The volume per atom and minimum optical phonon frequency of crystals that contain tellurium

The table below lists the volume per atom and minimum optical phonon frequency of 15 crystals that contain tellurium, all of which were calculated with MACE-MPA-0 in MACE.

```
crystal             volume per atom (Å³)  min. optical phonon at Γ (cm⁻¹)
InAuTe2 (R3m)                      35.62                            22.23
Ge2Bi2Te4Se (Cm)                   32.99                           -61.45
Mg4Te3Se (P-4m2)                   32.29                            43.75
Sr3Zr2Te3S4 (I4mm)                 31.27                           -27.25
Sn4Te2SeS (P2/m)                   29.47                           -50.14
CdHg4Te4Se (R-3m)                  28.47                           -57.88
Ge3SnTe4 (Pmmm)                    28.46                           -74.51
PtTe (P4_2/mmc)                    27.23                            76.36
Al2TeSe (Fmmm)                     26.55                          -119.12
NbTeF2 (P4/mmm)                    22.87                          -160.25
Zn6TeSe2S3 (P3m1)                  22.82                            29.62
Mn3FeTe4 (C2/m)                    22.47                            24.27
Zn2TeSe (P-6m2)                    21.70                            27.10
Cu4TeSeS2 (P-6m2)                  16.95                           -30.20
Co10B4TeC (I422)                    9.29                            76.90
```

The volume per atom ranges from 9.29 Å³ for Co10B4TeC, which has the smallest volume per atom, up to 35.62 Å³ for InAuTe2, which has the largest volume per atom. There is no clear link between the minimum optical phonon frequency and the volume per atom in the data collected here. In terms of minimum optical phonon frequency, PtTe and Co10B4TeC are almost the same (76.36 cm⁻¹ against 76.90 cm⁻¹), whereas their volume per atom is clearly different (27.23 Å³ against 9.29 Å³). Whenever a frequency in the table is negative, it indicates an imaginary mode, and the structure is then not stable in this form.